**Table of ionisation energy and minimum direct gap for films with (001) faces**

Here 10 films with (001) faces are compared by their ionisation energy and minimum direct gap, each value calculated with r2SCAN as implemented in GPAW 26.7.0.

| crystal | crystal structure | film | ionisation energy (eV) | minimum direct gap (eV) |
|---|---|---|---|---|
| YN(001) | rock salt | 22.1 Å | 3.347 | 0.6 |
| Li4PH(001) | I4_1/a | 12.1 Å | 3.453 | 1.9 |
| BaO2(001) | I4/mmm | 10.1 Å | 4.584 | 2.8 |
| CdO(001) | rock salt | 7.1 Å | 4.983 | 1.7 |
| Si(001) | diamond | 6.8 Å, H-capped | 5.461 | 1.9 |
| InI(001) | Cmcm | 7.0 Å | 5.475 | 2.3 |
| TaNO(001) | C2/m | 19.2 Å | 6.291 | 2.2 |
| YNbO4(001) | P2/c | 7.9 Å | 7.486 | 4.1 |
| NaMgF3(001) | Pnma | 8.0 Å | 8.412 | 6.8 |
| NaBF4(001) | Cmcm | 13.8 Å | 9.740 | 9.2 |

Reading down the column, NaBF4(001) has the highest ionisation energy, 9.740 eV, and YN(001) the lowest, 3.347 eV. If the rows are compared pairwise, the one with the higher ionisation energy usually also has the larger minimum direct gap. Against the tendency, Si(001) combines a higher ionisation energy than BaO2(001) (5.461 eV against 4.584 eV) with a minimum direct gap that is smaller (1.9 eV against 2.8 eV).